Table 1 gives calculated values of volume per atom and density for 12 crystals that contain oxygen. The calculations used PW91 and were run in VASP. The mean atomic mass requires no calculation beyond the formula of each crystal. Compared with measurement, PW91 usually yields slightly larger volumes. This makes the densities slightly too low.

| crystal | mean atomic mass (u) | volume per atom (Å³) | density (g/cm³) |
|---|---|---|---|
| CoO (WC type) | 37.5 | 9.37 | 6.6 |
| SiO2 (P6_422) | 20.0 | 14.00 | 2.4 |
| BPO4 (I-4) | 17.6 | 11.00 | 2.7 |
| PbO2 (P4_2/mnm) | 79.7 | 14.81 | 8.9 |
| CdO (rock salt) | 64.2 | 13.62 | 7.8 |
| Al2O3 (R-3c) | 20.4 | 8.72 | 3.9 |
| HfO2 (P2_1/c) | 70.2 | 11.65 | 10.0 |
| MgO2 (Pa-3) | 18.8 | 9.69 | 3.2 |
| Ag2O (Pn-3m) | 77.2 | 18.48 | 6.9 |
| TiO2 (P4_2/mnm) | 26.6 | 10.64 | 4.2 |
| Cu2O (Pn-3m) | 47.7 | 13.29 | 6.0 |
| Eu2O3 (P-3m1) | 70.4 | 14.69 | 8.0 |

- Where the volume per atom is larger, the mean atomic mass is usually higher as well.
- A counterexample is found in SiO2 and CoO. With 14.00 Å³ against 9.37 Å³, SiO2 has the larger volume per atom. With 20.0 u against 37.5 u, its mean atomic mass is still lower than that of CoO.
- Across the table, the volume per atom is largest for Ag2O and smallest for Al2O3. The two values are 18.48 Å³ and 8.72 Å³.